## Mean nearest-neighbour distance and formation energy of crystals of space group P4/nmm

The table lists the mean nearest-neighbour distance and formation energy of 15 crystals of space group P4/nmm, calculated with PET-OMat-S in UPET 0.3.1.

\begin{tabular}{lrr}
\hline
crystal & mean nearest-neighbour distance (Å) & formation energy (eV/atom) \\
\hline
LiMgSb & 2.8295 & -0.506 \\
NaMgSb & 3.0078 & -0.504 \\
Cu2Ag & 2.5220 & 0.158 \\
ScHfAl & 2.9456 & -0.190 \\
VSiGe & 2.6001 & -0.243 \\
NaAgSe & 2.8771 & -0.623 \\
GdNiSi & 2.5696 & -0.763 \\
KMgSb & 3.1797 & -0.585 \\
Cd2SeS & 2.7380 & -0.488 \\
ZrCu & 2.7233 & -0.145 \\
GeTe & 3.0000 & -0.080 \\
NaAuSe & 2.9146 & -0.452 \\
KLiSe & 2.8886 & -1.225 \\
NaSnSb & 3.0952 & -0.130 \\
ThAsTe & 3.1194 & -1.171 \\
\hline
\end{tabular}

These data show no clear trend of formation energy with mean nearest-neighbour distance. In the series LiMgSb -0.506 eV/atom, NaMgSb -0.504 eV/atom, KMgSb -0.585 eV/atom, one element moves down its group, but the formation energy does not change in one direction.